**Project table of nitrogen vacancies with outward shift of the neighbours, defect formation energy, maximum shift of a host atom and density of states near the Fermi level**

What follows are 12 nitrogen vacancies with their outward shift of the neighbours, defect formation energy, maximum shift of a host atom and density of states near the Fermi level. Every value comes from our own r2SCAN calculations in the unnamed code.

```
crystal     crystal structure                                               defect  mean outward shift of neighbours (Å)  defect formation energy (eV)  max. shift of a host atom (Å)  DOS within 0.4 eV of the Fermi level (states/eV per atom)
WMoN2                    P3m1   N vacancy (next to 1 Mo and 3 W), cell of 35 atoms                                 -0.11                          1.35                            0.2                                                       0.64
Mn6ZnGeN2              P4/mmm                          N vacancy, cell of 39 atoms                                 -0.06                          1.59                            0.1                                                       0.51
WMo7N8                   Pmm2            N vacancy (site 4 of 4), cell of 31 atoms                                 -0.02                          1.62                            0.0                                                       0.39
AlGaAsN                  P3m1                          N vacancy, cell of 35 atoms                                 -0.12                          1.81                            0.8                                                       0.19
NbN                   WC type                          N vacancy, cell of 53 atoms                                  0.02                          2.06                            0.0                                                       0.15
ZrTa2Nb3N6                 Cm  N vacancy (next to 5 Nb and 1 Zr), cell of 35 atoms                                  0.00                          2.97                            0.0                                                       0.28
HfTi2CN2                 Imm2            N vacancy (site 2 of 2), cell of 29 atoms                                  0.07                          3.01                            0.1                                                       0.33
Ti4C3N                  Pm-3m                          N vacancy, cell of 31 atoms                                  0.10                          3.30                            0.1                                                       0.25
Zr5HfN6                  P2/m            N vacancy (site 4 of 4), cell of 23 atoms                                  0.04                          3.47                            0.0                                                       0.32
Ta2NbN3                    P3  N vacancy (next to 2 Nb and 3 Ta), cell of 35 atoms                                 -0.01                          3.60                            0.1                                                       0.18
Nb2CN                    Imm2                          N vacancy, cell of 31 atoms                                  0.05                          3.61                            0.0                                                       0.47
HfTi7N4                  Amm2            N vacancy (site 1 of 3), cell of 23 atoms                                  0.03                          4.60                            0.1                                                       0.56
```

The outward shift of the neighbours and the defect formation energy mostly rise together here, with a few crystals out of step. Take the N vacancy in Ti4C3N (outward shift of the neighbours 0.10 Å, defect formation energy 3.30 eV) and the N vacancy in HfTi7N4 (outward shift of the neighbours 0.03 Å, defect formation energy 4.60 eV). The first has the larger outward shift of the neighbours, but its defect formation energy is lower, which goes against the trend. Split the table in two: the 3 crystals that contain carbon average 0.07 Å in outward shift of the neighbours, and the rest average -0.03 Å.

The defects are neutral, and their energies are for atoms exchanged with the pure elements.